### Table of net spin moment per atom and mean nearest-neighbour distance for films with (110) faces

The table lists the net spin moment per atom and mean nearest-neighbour distance of 8 films with (110) faces, calculated with LDA in SIESTA.

```
crystal         crystal structure                     film  net moment per atom (μB)  mean nearest-neighbour distance (Å)
Fe2RhRu(110)                    –   8 Å, Rh at the surface                       1.6                                2.479
FeCu3(110)                      –  10 Å, Fe at the surface                       0.8                                2.435
FeNi(110)                  P4/mmm                    5.2 Å                       1.7                                2.399
MnNiSb(110)          half-Heusler                   10.3 Å                       1.3                                2.443
MnZn2Ni3(110)                   –  12 Å, Mn at the surface                       0.8                                2.408
Fe3Ni5Cu2(110)                  –   9 Å, Cu at the surface                       1.1                                2.396
Fe2RuOs(110)                    –   8 Å, Os at the surface                       1.0                                2.497
CoNi(110)                  P4/mmm                   10.3 Å                       1.2                                2.362
```

Knowing the net spin moment per atom of one of these crystals gives little indication of its mean nearest-neighbour distance.